The table collects calculated substitution energy and density of states near the Fermi level for 19 nickel-doped crystals. The method was r2SCAN, and the program VASP 6.6.1.

| crystal | crystal structure | defect | substitution energy (eV) | DOS within 0.4 eV of the Fermi level (states/eV per atom) |
|---|---|---|---|---|
| AlCu | C2/m | Ni-doped, cell of 30 atoms | -0.9 | 0.196 |
| CoCuSn4 | P4/mmm | Ni-doped, cell of 24 atoms | -0.7 | 0.410 |
| Ti4Si3Ge | Fmmm | Ni-doped, cell of 32 atoms | -0.5 | 0.566 |
| V3Cu2 | I4/mmm | Ni-doped, cell of 25 atoms | -0.4 | 0.755 |
| CoSn2 | I4/mcm | Ni-doped, cell of 24 atoms | -0.4 | 0.474 |
| AlCo2Si2 | P-3m1 | Ni-doped, cell of 45 atoms | -0.2 | 0.292 |
| ZrTiSi4 | Amm2 | Ni-doped, cell of 30 atoms | -0.1 | 0.274 |
| Hf4Co7Ge6 | Im-3m | Ni-doped, cell of 34 atoms | 0.0 | 0.513 |
| Fe3Ge | Cu3Au type | Ni-doped, cell of 32 atoms | 0.0 | 0.489 |
| Ti | hcp | Ni-doped, cell of 36 atoms | 0.1 | 1.151 |
| Ru | fcc | Ni-doped, cell of 27 atoms | 0.2 | 1.008 |
| Co9S8 | Fm-3m | Ni-doped, cell of 34 atoms | 0.2 | 0.449 |
| CuRh2Si | Heusler | Ni-doped, cell of 32 atoms | 0.3 | 0.446 |
| MgPd2Pt5 | I4/mmm | Ni-doped, cell of 32 atoms | 0.3 | 0.969 |
| GaFe3 | Fm-3m | Ni-doped, cell of 32 atoms | 0.3 | 0.797 |
| Ta2Si | I4/mcm | Ni-doped, cell of 24 atoms | 0.4 | 0.525 |
| Pt2Si3 | P6_3/mmc | Ni-doped, cell of 40 atoms | 0.5 | 0.261 |
| AlPd | P2_13 | Ni-doped, cell of 32 atoms | 0.8 | 0.268 |
| In7Pd3 | Im-3m | Ni-doped, cell of 40 atoms | 1.0 | 0.224 |

The highest density of states near the Fermi level in the table belongs to Ni-doped Ti, at 1.151 states/eV per atom, and the lowest to Ni-doped AlCu, at 0.196 states/eV per atom. There is no obvious connection here between density of states near the Fermi level and substitution energy. Averaged over the 3 crystals that contain aluminium, the density of states near the Fermi level is 0.252 states/eV per atom. Over the remaining crystals it is 0.582 states/eV per atom. These are neutral defects, and the energies quoted assume that atoms are exchanged with the pure elements.